## Table of transverse speed of sound and Poisson's ratio for crystals that contain tantalum

For 11 crystals that contain tantalum, we worked out the transverse speed of sound and Poisson's ratio. The method was PET-OMat-S, and the program was UPET. The table shows the values.

<table>
<tr><th>crystal</th><th>structure</th><th>transverse speed of sound (km/s)</th><th>Poisson's ratio</th></tr>
<tr><td>TaVFe2O8</td><td>Amm2</td><td>3.0</td><td>0.27</td></tr>
<tr><td>HfTaSi2</td><td>Pmmm</td><td>2.5</td><td>0.31</td></tr>
<tr><td>Ta3Co7W3</td><td>R3m</td><td>2.7</td><td>0.30</td></tr>
<tr><td>Li2TaNbO6</td><td>R-3</td><td>4.1</td><td>0.22</td></tr>
<tr><td>TaCoNiRu</td><td>Pmmm</td><td>3.0</td><td>0.29</td></tr>
<tr><td>TiTa2Co9</td><td>P4/mmm</td><td>3.2</td><td>0.28</td></tr>
<tr><td>Ta3Nb3AsP5</td><td>Cm</td><td>3.5</td><td>0.26</td></tr>
<tr><td>TaNbMoP3</td><td>Amm2</td><td>3.9</td><td>0.24</td></tr>
<tr><td>Ta3NbCo8</td><td>R3m</td><td>3.1</td><td>0.27</td></tr>
<tr><td>Ta2CrC3</td><td>P-3m1</td><td>3.8</td><td>0.23</td></tr>
<tr><td>TaFeO4</td><td>Cmcm</td><td>2.7</td><td>0.27</td></tr>
</table>

The Poisson's ratio and the transverse speed of sound tend to move in opposite directions. A crystal with a higher Poisson's ratio usually has a lower transverse speed of sound. TaCoNiRu does not fit the trend when compared with TaFeO4. It has the higher Poisson's ratio of the two (0.29 and 0.27). However, its transverse speed of sound is higher (3.0 km/s and 2.7 km/s). Li2TaNbO6 has the highest transverse speed of sound in the table, at 4.1 km/s. HfTaSi2 has the lowest transverse speed of sound, at 2.5 km/s. Taking only the 4 crystals that contain niobium, the mean transverse speed of sound is 3.6 km/s. Taking all the others, it is 3.0 km/s.

These calculations do not show whether all of these crystals can be made. Some of them exist only on paper.